# Computed volume per atom, effective electron mass and minimum direct gap for crystals of four elements

Calculations with r2SCAN in VASP 6.6.1 have now been completed for 9 crystals of four elements, and the table presents the resulting volume per atom, effective electron mass and minimum direct gap.

| crystal | volume per atom (Å³) | electron mass (mₑ) | minimum direct gap (eV) |
|---|---|---|---|
| LaYSc2O6 (Cm) | 13.3 | 1.4 | 3.918 |
| BaHfSO2 (P4/mmm) | 17.9 | 0.4 | 2.901 |
| Sc2AlIn3N6 (Amm2) | 11.7 | 0.2 | 2.039 |
| SrAgSBr (P4/nmm) | 25.9 | 0.3 | 1.765 |
| YSc2Al2N5 (C2/m) | 10.9 | 0.4 | 1.608 |
| GaCu2BiO4 (P-3m1) | 13.8 | 0.5 | 1.571 |
| Hf4CoIr3Sb4 (P-43m) | 20.2 | 1.7 | 1.335 |
| LuMgNO (P4/mmm) | 11.9 | 0.2 | 1.324 |
| SnAsPS6 (R3) | 20.7 | 0.3 | 0.853 |

- Among all entries, the minimum direct gap is largest for LaYSc2O6, with 3.918 eV, and smallest for SnAsPS6, with 0.853 eV.
- The data do not show any evident connection between the minimum direct gap and the volume per atom.
- The 4 crystals that contain oxygen have a mean minimum direct gap of 2.429 eV, compared with 1.520 eV for the others.